### Notes on change in volume per atom and maximum atomic spin moment in point defects in crystals that contain oxygen

The table lists change in volume per atom and maximum atomic spin moment for 12 point defects in crystals that contain oxygen, all calculated with PBEsol in VASP 6.6.1.

```
crystal     crystal structure                      defect  change in volume (%)  max. spin moment of an atom (μB)
Fe2TeO6              P4_2/mnm                     4.17% P                  4.49                             1.701
LaFeO3                   R-3c                    12.5% Cd                 -0.96                             2.693
SiO2                    I-4m2                      20% Ag                 14.41                             0.312
MgZn4Cd3O8               P3m1                    12.5% Ni                 -0.31                             1.551
ScAl2GaO6                Imm2   P-doped, cell of 40 atoms                  4.83                             0.267
Ti3VO8                   Cmmm  Bi-doped, cell of 24 atoms                  6.60                             0.851
LaTaO4                 Cmc2_1                     6.25% P                  3.14                             0.287
ScAlGa2O6                  R3                     8.33% N                  1.22                             0.497
TiSnO4                  F-43m  Ga-doped, cell of 24 atoms                  0.04                             0.158
GeO2                   P3_221                    11.1% Bi                  5.14                             0.193
TiVAl2O6                  R-3  Hf-doped, cell of 40 atoms                  1.96                             2.217
CsAgO                  I4/mmm                    8.33% Pb                  1.86                             0.195
```

LaFeO3 with 12.5% Cd has the largest maximum atomic spin moment, at 2.693 μB. Ga-doped TiSnO4 has the smallest, at 0.158 μB. No clear trend links the maximum atomic spin moment to the change in volume per atom here.